In this exercise we work with 8 point defects in crystals that contain cerium, whose outward shift of the neighbours, maximum shift of a host atom and defect formation energy were computed at the PET-OMat-S level in UPET.

| crystal | crystal structure | defect | mean outward shift of neighbours (Å) | max. shift of a host atom (Å) | defect formation energy (eV) |
|---|---|---|---|---|---|
| CeCoSi | P4/nmm | Ce-on-Co antisite, cell of 24 atoms | 0.371 | 0.38 | 2.9 |
| CeFeSi | P4/nmm | Ce-on-Fe antisite, cell of 24 atoms | 0.363 | 0.37 | 3.2 |
| CeY2H9 | P-3m1 | Y vacancy, cell of 35 atoms | 0.151 | 0.27 | 3.4 |
| Th2CeO6 | Immm | Th vacancy, cell of 35 atoms | 0.146 | 0.16 | 17.7 |
| CeAl2 | cubic Laves | Ce-on-Al antisite, cell of 24 atoms | 0.126 | 0.13 | 3.3 |
| CeO2 | fluorite | Ce vacancy, cell of 23 atoms | 0.124 | 0.12 | 16.5 |
| CeIr2Si2 | P4/nmm | Si vacancy (5-fold site), cell of 29 atoms | −0.018 | 0.11 | 3.7 |
| CeMn2Ge2 | I4/mmm | Ge vacancy, cell of 24 atoms | −0.101 | 0.11 | 2.9 |

The outward shift of the neighbours ranges from −0.101 Å for the Ge vacancy in CeMn2Ge2 up to 0.371 Å for the Ce-on-Co antisite in CeCoSi. If the rows are compared pairwise, the one with the larger maximum shift of a host atom usually also has the larger outward shift of the neighbours. The 3 crystals that contain silicon have a mean outward shift of the neighbours of 0.239 Å. The others average 0.089 Å.

Here the defects carry no charge, and the energies assume atoms are exchanged with the pure elements.